The table below lists the band gaps of 11 crystals that contain indium, calculated with PBE in VASP 6.6.1. All structures were first relaxed with LDA and then used unchanged in the calculations. The mean atomic mass in the table is not a calculated result but follows directly from the chemical formula.

```
crystal     structure  band gap (eV)  mean atomic mass (u)
Sc2AlIn3N6       C2/m            2.2                  45.4
In2Si2O7         C2/m            3.2                  36.2
YScInN3          C2/m            1.0                  48.5
Ga2InP3            Cc            1.5                  57.9
ScGaInN3         C2/m            1.5                  45.3
In2AsP           P3m1            0.2                  83.9
InAlSb2          Ima2            0.8                  96.3
ZrHfIn           Ima2            0.0                 128.2
GaInSb2           R3m            0.0                 107.0
Al4InBN6         P3m1            1.4                  26.5
InCuTe2         P-4m2            0.2                 108.4
```

Sorting the table by band gap shows the mean atomic mass generally decreasing, with some exceptions. For Sc2AlIn3N6 and Al4InBN6 the pattern is reversed: Sc2AlIn3N6 has the larger band gap (2.2 eV vs 1.4 eV) but the higher mean atomic mass (45.4 u vs 26.5 u).